Calculated mean nearest-neighbour distance, basal-plane Drude plasma energy, product of resistivity and mean free path and formation energy of crystals of space group I4mm

Collected here are the mean nearest-neighbour distance, basal-plane Drude plasma energy, product of resistivity and mean free path and formation energy of 6 crystals of space group I4mm, as obtained from PBEsol calculations in VASP.

| crystal | mean nearest-neighbour distance (Å) | basal-plane Drude plasma energy (eV) | resistivity × mean free path (×10⁻¹⁶ Ω m²) | formation energy (eV/atom) |
|---|---|---|---|---|
| TiTa2SiC2 | 2.2211 | 3.080 | 32.8 | −0.448 |
| LaRuSi3 | 2.5045 | 3.821 | 16.7 | −0.774 |
| CdRhGe3 | 2.5767 | 6.234 | 13.6 | −0.095 |
| MgGa3Pt | 2.5836 | 7.030 | 11.6 | −0.416 |
| Cu2Au2BiSb | 2.7040 | 7.232 | 9.9 | −0.011 |
| CoNiRu | 2.4777 | 6.508 | 5.2 | 0.137 |

On the whole, a higher basal-plane Drude plasma energy goes with a larger mean nearest-neighbour distance in this table. Against this trend, CoNiRu has a higher basal-plane Drude plasma energy than LaRuSi3 (6.508 eV and 3.821 eV), but a mean nearest-neighbour distance that is smaller, 2.4777 Å as opposed to 2.5045 Å. At one end of the range lies Cu2Au2BiSb, with a mean nearest-neighbour distance of 2.7040 Å. At the other lies TiTa2SiC2, with 2.2211 Å.